Calculated ionisation energy and minimum direct gap of films that contain lanthanum

The following table holds calculated values. It gives the ionisation energy and minimum direct gap for 8 films that contain lanthanum. The calculations used HSE06 in the unnamed plane-wave code.

| crystal | crystal structure | film | ionisation energy (eV) | minimum direct gap (eV) |
|---|---|---|---|---|
| LaNbO4(101) | I4_1/a | 4.9 Å | 7.71 | 5.777 |
| LaTaO4(110) | Cmc2_1 | 3.8 Å | 6.87 | 5.578 |
| La2MgHfO6(11-20) | R-3 | 11.4 Å | 6.70 | 5.226 |
| La2SeNF(110) | C2/m | 15.1 Å | 4.91 | 3.077 |
| LaBiO4(001) | C2/c | 4.1 Å | 6.77 | 2.575 |
| LaZnPO(100) | P4/nmm | 6.0 Å | 4.07 | 1.543 |
| LaAs2(001) | P2_1/c | 10.2 Å | 3.79 | 0.929 |
| LaBiTeO2(100) | I4mm | 6.1 Å | 4.76 | 0.708 |

Crystals with a higher ionisation energy mostly have a larger minimum direct gap as well. LaBiO4(001) and La2MgHfO6(11-20) form an exception. LaBiO4(001) has the higher ionisation energy of the two, with 6.77 eV against 6.70 eV. Its minimum direct gap, however, is smaller, with 2.575 eV against 5.226 eV. Among these crystals, the minimum direct gap is largest for LaNbO4(101) (5.777 eV). It is smallest for LaBiTeO2(100) (0.708 eV). LaTaO4(110) and LaBiO4(001) have nearly the same ionisation energy, 6.87 eV and 6.77 eV. Their minimum direct gap differs clearly, with 5.578 eV against 2.575 eV.